With PET-OMat-S in UPET 0.3.1, we calculate the Poisson's ratio, elastic constant C33, elastic constant C13 and mean nearest-neighbour distance of 9 crystals that contain cerium and list them below.

| crystal | structure | Poisson's ratio | C33 (GPa) | C13 (GPa) | mean nearest-neighbour distance (Å) |
|---|---|---|---|---|---|
| CeY | R-3m | 0.2220 | 71.9 | 17 | 3.512 |
| CeAl3NiPd | P6_3/mmc | 0.2498 | 208.0 | 75 | 2.673 |
| CeDyFe2Si2 | P4mm | 0.2836 | 114.6 | 55 | 2.512 |
| CeFeCoP2 | I-4m2 | 0.2862 | 95.5 | 93 | 2.375 |
| CeAg2As2 | P-3m1 | 0.3153 | 111.9 | 51 | 2.739 |
| CeNi2SiGe | I4mm | 0.3154 | 180.3 | 91 | 2.487 |
| Ce4MnFe3Si4 | P-4m2 | 0.3436 | 102.3 | 46 | 2.530 |
| Ce2GaSb4As | I4mm | 0.3437 | 83.8 | 43 | 3.160 |
| CeIrAs | P6_3/mmc | 0.4275 | 136.6 | 75 | 2.700 |

Crystals with a larger mean nearest-neighbour distance mostly have a lower elastic constant C13. Compare CeIrAs and Ce4MnFe3Si4. The mean nearest-neighbour distance of CeIrAs is larger, 2.700 Å against 2.530 Å, but its elastic constant C13 is higher: 75 GPa against 46 GPa. The mean nearest-neighbour distance hardly separates CeDyFe2Si2 (2.512 Å) from CeNi2SiGe (2.487 Å), but the elastic constant C13 does, with 55 GPa against 91 GPa. The elastic constant C13 is highest for CeFeCoP2 and lowest for CeY: 93 GPa against 17 GPa.